# Table of formation energy, density and mean nearest-neighbour distance for crystals of two elements

The table lists 7 crystals of two elements with their formation energy, density and mean nearest-neighbour distance. All values were calculated with PET-OMat-S in UPET 0.3.1.

| crystal | structure | formation energy (eV/atom) | density (g/cm³) | mean nearest-neighbour distance (Å) |
|---|---|---|---|---|
| WP | wurtzite | 0.0799 | 11.0 | 2.4097 |
| HfN | wurtzite | −1.4209 | 10.8 | 2.1093 |
| Pd4Se | P-42_1c | −0.1528 | 10.4 | 2.4873 |
| HfP | P6_3/mmc | −1.3074 | 9.6 | 2.5916 |
| Ni2B | I4/mcm | −0.2848 | 8.1 | 2.1281 |
| LaGe2 | P6/mmm | −0.6650 | 6.4 | 2.8384 |
| V2S5 | Pmmn | −0.5205 | 2.3 | 2.1408 |

In this table, the density and the mean nearest-neighbour distance show no clear relation.